# Calculated densities of states near the Fermi level of crystals of three elements

Below are 12 crystals of three elements. Their densities of states near the Fermi level were calculated using MS2 as implemented in VASP 6.6.1. Before the calculations, the structures were relaxed using PBE. The mean atomic mass column is derived from the formula and is not a result of the runs.

\begin{tabular}{lrr}
\hline
crystal & mean atomic mass (u) & DOS within 0.2 eV of the Fermi level (states/eV per atom) \\
\hline
Zr6FeTe2 (P-62m) & 95.4 & 0.78 \\
NbAlN2 (P3m1) & 37.0 & 0.44 \\
Ba3Cd2Bi3 (P-4m2) & 158.0 & 0.35 \\
TaVC2 (P-6m2) & 64.0 & 0.46 \\
CoRuSi4 (R-3m) & 45.4 & 0.32 \\
CoCuSi2 (Pmn2\_1) & 44.7 & 0.37 \\
CsV2P2 (I4/mmm) & 59.3 & 0.86 \\
Hf3Ru2N5 (Immm) & 80.8 & 0.20 \\
Sc3InN (Pm-3m) & 52.7 & 0.49 \\
RuSO (Cmmm) & 49.7 & 0.48 \\
AuGeN (P6\_3mc) & 94.5 & 0.19 \\
HfTiN2 (P-6m2) & 63.6 & 0.28 \\
\hline
\end{tabular}

The values give no clear sign that mean atomic mass and density of states near the Fermi level are connected in this set. Of these crystals, CsV2P2 has the highest density of states near the Fermi level, at 0.86 states/eV per atom, whilst AuGeN has the lowest density of states near the Fermi level, at 0.19 states/eV per atom.